**The work function, maximum atomic spin moment and mean nearest-neighbour distance of films with (110) faces from calculation**

We calculated the work function, maximum atomic spin moment and mean nearest-neighbour distance of 9 films with (110) faces with PBE, using VASP 6.6.1, and collected the results in the table below.

```
crystal       crystal structure                     film  work function (eV)  max. spin moment of an atom (μB)  mean nearest-neighbour distance (Å)
MnO(110)              rock salt                    9.4 Å               3.436                              4.36                                 2.13
Mn2CoO3(110)                  –   9 Å, Co at the surface               4.108                              4.22                                 2.06
MnNi2Si(110)            Heusler                    8.1 Å               4.595                              3.79                                 2.42
MnCoNi2(110)               Pmmm                    4.1 Å               4.681                              3.63                                 2.42
MnBiSb3(110)                  –   8 Å, Bi at the surface               4.271                              3.56                                 2.74
FeRh(110)                     –  11 Å, Fe at the surface               4.763                              3.22                                 2.57
FeNi2(110)               I4/mmm                    7.1 Å               4.607                              3.01                                 2.46
FeNi(110)                  P4mm                    7.1 Å               4.500                              2.96                                 2.46
LiCoO2(110)              P4/mmm                    4.2 Å               4.819                              2.23                                 1.90
```

The extremes of the work function were 4.819 eV for LiCoO2(110) and 3.436 eV for MnO(110). Across the table, the work function mostly decreased where the maximum atomic spin moment increased. Against this tendency, the maximum atomic spin moment of MnCoNi2(110) (3.63 μB) exceeded that of FeNi(110) (2.96 μB), while the work function of MnCoNi2(110), at 4.681 eV, was larger than that of FeNi(110), at 4.500 eV. A further exception was found for MnNi2Si(110) and MnBiSb3(110): MnNi2Si(110) had the larger maximum atomic spin moment (3.79 μB against 3.56 μB), yet its work function of 4.595 eV was larger than the 4.271 eV of MnBiSb3(110). Averaged over the 5 crystals that contain manganese, the work function was 4.218 eV. The remaining crystals averaged 4.672 eV.